Results for point defects in crystals that contain selenium: distance to the site's neighbours and change in volume per atom

We calculated the distance to the site's neighbours and change in volume per atom of 10 point defects in crystals that contain selenium. The calculations used PET-OMat-S and were run in UPET 0.3.1.

```
crystal	crystal structure	defect	mean distance to neighbours (Å)	change in volume (%)
Na2Se	antifluorite	K-doped, cell of 48 atoms	3.12	1.3
Cd5Se2S3	R3m	25% Sb	2.86	1.6
LiGaSe2	Pna2_1	I-doped, cell of 32 atoms	2.85	2.6
MgGeSeS	Pmm2	Sb-doped, cell of 32 atoms	2.81	1.2
Cd2TeSe	R3m	Sb-doped, cell of 28 atoms	2.78	1.4
GeSe2	I-42d	I-doped, cell of 48 atoms	2.75	1.5
MgCu3Se2S2	P3m1	Bi-doped, cell of 32 atoms	2.67	2.1
MgZn7Se2S6	P3m1	16.7% Sb	2.67	4.4
ZnCdSeS	P3m1	Cu-doped, cell of 36 atoms	2.42	-0.7
GaCuSe2	I-42d	25% Si	2.40	0.3
```

At the top of the range in distance to the site's neighbours is K-doped Na2Se, with 3.12 Å. At the bottom is GaCuSe2 with 25% Si, with 2.40 Å. The change in volume per atom does not follow the distance to the site's neighbours in any clear way here.